Table 1 gives calculated values of mean nearest-neighbour distance, band gap and effective electron mass for 7 crystals of space group R3m. The calculations used PBE and were run in VASP 6.6.1. Unlike the other columns, the mean atomic mass comes from the formula alone. Not every crystal considered here is known to be producible. Calculations of this type cannot decide that question, and some of the crystals exist only in theory.

| crystal | mean atomic mass (u) | mean nearest-neighbour distance (Å) | band gap (eV) | electron mass (mₑ) |
|---|---|---|---|---|
| Li2VCo3O8 | 26.4 | 1.8303 | 0.3 | 5.419 |
| Sc4Al2GaN7 | 28.7 | 2.1639 | 0.7 | 0.417 |
| Ga3B2P5 | 38.6 | 2.1372 | 0.7 | 0.348 |
| Al3Ga2As3P2 | 50.7 | 2.4273 | 1.0 | 0.108 |
| ScAl2In2N5 | 39.9 | 1.9938 | 1.0 | 0.188 |
| Mg2Zn3Cd2S7 | 49.6 | 2.4112 | 1.5 | 0.187 |
| SrTiSnPbO6 | 55.7 | 2.1302 | 2.8 | 0.831 |

Across the table, the band gap is largest for SrTiSnPbO6 and smallest for Li2VCo3O8. The two values are 2.8 eV and 0.3 eV. Where the band gap is larger, the mean atomic mass is usually higher as well. Mg2Zn3Cd2S7 runs against this tendency when compared with Al3Ga2As3P2. Its band gap is larger, with 1.5 eV as opposed to 1.0 eV. Its mean atomic mass, however, is lower, with 49.6 u as opposed to 50.7 u.